## Table of formation energy and volume per atom for crystals that contain ruthenium

Using PBEsol as implemented in the unnamed plane-wave code, the formation energy and volume per atom were computed for 12 crystals that contain ruthenium. The table summarizes these values.

```
crystal,formation energy (eV/atom),volume per atom (Å³)
RuMo2N3 (Cmc2_1),-0.27,9.741
SrRuO3 (Cmcm),-1.85,11.827
Sr3Ru2SnO9 (P4/mmm),-1.98,12.468
CoCuPtRu (P4mm),0.07,12.536
V7Ru (I4/mmm),-0.18,12.883
Sr2ZrRuO6 (P4/mmm),-2.57,13.027
Ba2ScRuO6 (Fm-3m),-2.57,13.193
Ni2PtRuSi2Ge2 (Pm),-0.49,13.767
RuMoSi (P-62m),-0.38,13.813
Ti4AlRu5 (P4/mmm),-0.76,13.959
ScTaRu2 (Heusler),-0.60,15.535
ThRu2Pb2 (I4/mmm),0.19,22.367
```

In this set, ThRu2Pb2 stands at the top in volume per atom, with 22.367 Å³, and RuMo2N3 at the bottom, with 9.741 Å³. Sorting the crystals by formation energy reveals no consistent pattern in their volume per atom.